We calculated the elastic constant C44, longitudinal speed of sound, lattice parameter a and formation energy of 9 crystals of space group F-43m that contain oxygen with PBEsol, running the calculations in VASP. The table gathers the results.

```
crystal    C44 (GPa)  longitudinal speed of sound (km/s)   a (Å)  formation energy (eV/atom)
ZnIn4CdO8      62.29                                 5.6   9.078                      −1.555
MgIn4CdO8      64.40                                 5.7   9.089                      −1.744
SiSn6O8        28.12                                 3.7  10.287                      −1.644
Mg4SiGeO8     121.15                                 9.0   8.171                      −2.662
ZnTeO4         11.80                                 5.2   8.576                      −0.908
MgAl4CdO8     116.41                                 8.2   8.261                      −2.803
SiGe6O8        30.51                                 4.2   9.831                      −1.539
Sc4ZnCdO8      79.44                                 7.2   8.851                      −2.954
SiPb6O8        27.51                                 2.9  10.574                      −1.499
```

Start by finding the ends of the range. ZnTeO4 has the highest formation energy in the table, −0.908 eV/atom, and Sc4ZnCdO8 has the lowest formation energy, −2.954 eV/atom. In this table, formation energy and elastic constant C44 tend to pull against each other, with a higher formation energy in most cases pairing with a lower elastic constant C44. Mg4SiGeO8 and Sc4ZnCdO8 run against this tendency. Mg4SiGeO8 has the higher formation energy of the two (−2.662 eV/atom and −2.954 eV/atom), while its elastic constant C44 is higher (121.15 GPa and 79.44 GPa). The 3 crystals that contain magnesium have a mean formation energy of −2.403 eV/atom. For the others the mean is −1.683 eV/atom. In SiGe6O8 −1.539 eV/atom, SiSn6O8 −1.644 eV/atom, SiPb6O8 −1.499 eV/atom, a single element moves down its group at each step, yet the formation energy goes up at some steps and down at others.